# Crystals that contain phosphorus: Poisson's ratio and volume per atom

The Poisson's ratio and volume per atom shown for these 10 crystals that contain phosphorus come from PET-OMat-S calculations run in UPET 0.3.1.

| crystal | structure | Poisson's ratio | volume per atom (Å³) |
|---|---|---|---|
| Ti2PN | P4/mmm | 0.2824 | 12.728 |
| HfVAsP | Imm2 | 0.2872 | 16.717 |
| ScP | rock salt | 0.2326 | 18.831 |
| Pt4Bi5P3 | R3 | 0.3419 | 22.221 |
| Mg2PCl | P-6m2 | 0.3531 | 22.946 |
| AlGa3InAs4P | Cm | 0.2522 | 24.184 |
| AlGaSbP | Pmm2 | 0.2488 | 25.212 |
| AlGaIn2As3P | Pmm2 | 0.2646 | 25.713 |
| Ga7Sb4P3 | R3m | 0.2497 | 25.977 |
| In3SbP2 | I-4m2 | 0.2873 | 29.590 |

In this table, the Poisson's ratio and the volume per atom show no clear relation. Crystals that contain gallium, 4 in number, average 0.2538 in Poisson's ratio. The remaining ones average 0.2974. The highest Poisson's ratio is found for Mg2PCl and the lowest for ScP, with 0.3531 and 0.2326.